For 11 crystals of space group I4_1/amd, the density of states near the Fermi level and formation energy were calculated with PBEsol, using GPAW 26.7.0. The results are given in the following table. The column for the mean atomic mass was determined by the formula of each compound, not by the calculations.

| crystal | DOS within 0.2 eV of the Fermi level (states/eV per atom) | mean atomic mass (u) | formation energy (eV/atom) |
|---|---|---|---|
| P2Se | 0.36 | 47.0 | 0.173 |
| LiFeSe2 | 0.95 | 55.2 | -0.491 |
| TaVC2 | 0.49 | 64.0 | -0.533 |
| V2N | 0.89 | 38.6 | -0.957 |
| Mo2N | 0.68 | 68.6 | -0.424 |
| TlAgSe2 | 0.55 | 117.5 | -0.133 |
| Mg2AgSn2 | 0.42 | 78.8 | -0.118 |
| TaO2 | 0.23 | 71.0 | -2.633 |
| Bi2Se | 0.24 | 165.6 | -0.132 |
| ScAlAs2 | 0.20 | 55.4 | -0.722 |
| CaSi2 | 0.27 | 32.1 | -0.415 |

Among these crystals, ScAlAs2 had the lowest density of states near the Fermi level (0.20 states/eV per atom) and LiFeSe2 the highest (0.95 states/eV per atom). For these crystals, the mean atomic mass was not a useful guide to the density of states near the Fermi level, as the two showed no clear relation. The mean atomic mass was almost equal for LiFeSe2 (55.2 u) and ScAlAs2 (55.4 u), whereas the density of states near the Fermi level was 0.95 states/eV per atom for the former and 0.20 states/eV per atom for the latter.